Band gap, electron affinity and ionisation energy across a set of films with (110) faces

None of the values in this table are measured. The band gap, electron affinity and ionisation energy of these 9 films with (110) faces come from LAK calculations carried out in VASP. Keep in mind that the structures were not relaxed with the same method: the relaxation was done with PBEsol.

```
crystal      crystal structure                    film  band gap (eV)  electron affinity (eV)  ionisation energy (eV)
BAs(110)           zinc blende                  16.9 Å           0.72                     4.6                     5.3
In2O3(110)                C2/m                  12.7 Å           1.55                     4.7                     6.3
CaTe(110)            rock salt                  11.1 Å           1.70                     2.7                     4.4
CdS(110)                     –  10 Å, S at the surface           2.25                     4.1                     6.3
BeTe(110)          zinc blende                   7.9 Å           2.35                     3.1                     5.5
KH(110)              rock salt                  15.9 Å           3.06                     0.6                     3.7
Na2PS3(110)               C2/m                   5.6 Å           3.58                     1.8                     5.3
LiI(110)             rock salt                   6.3 Å           3.68                     2.1                     5.7
RbCl(110)            CsCl type                   8.2 Å           5.03                     0.8                     5.8
```

Here band gap and electron affinity tend to go in opposite directions: where the band gap is larger, the electron affinity is mostly smaller. LiI(110) and KH(110) run against this: LiI(110) has the larger band gap (3.68 eV against 3.06 eV), yet its electron affinity is larger (2.1 eV against 0.6 eV).